We calculate the density of states near the Fermi level and degree of spin polarisation near the Fermi level of 8 crystals that contain iron with PW91, using FLEUR, and collect the results below. We relax all structures with PBEsol before these calculations. The mean atomic mass column reflects the formula of each crystal, not a computed value.

```
crystal	mean atomic mass (u)	DOS within 0.2 eV of the Fermi level (states/eV per atom)	degree of spin polarisation (%)
FeGe (P2_13)	64.2	0.83	70.7
ScFeO3 (R3m)	29.8	0.54	65.4
LaFeO3 (cubic perovskite)	48.6	0.50	65.3
Fe2CoNi2 (I4mm)	57.6	0.94	48.9
Fe4Ni3Pt (I4/mmm)	74.3	0.63	32.2
FeCoB (Ima2)	41.9	0.72	23.4
BaFeO3 (cubic perovskite)	48.2	0.23	23.4
YFe5 (P6/mmm)	61.4	0.88	2.2
```

The degree of spin polarisation near the Fermi level gives no useful indication of the density of states near the Fermi level here. FeGe has the highest degree of spin polarisation near the Fermi level in the table, at 70.7 %, and YFe5 the lowest, at 2.2 %.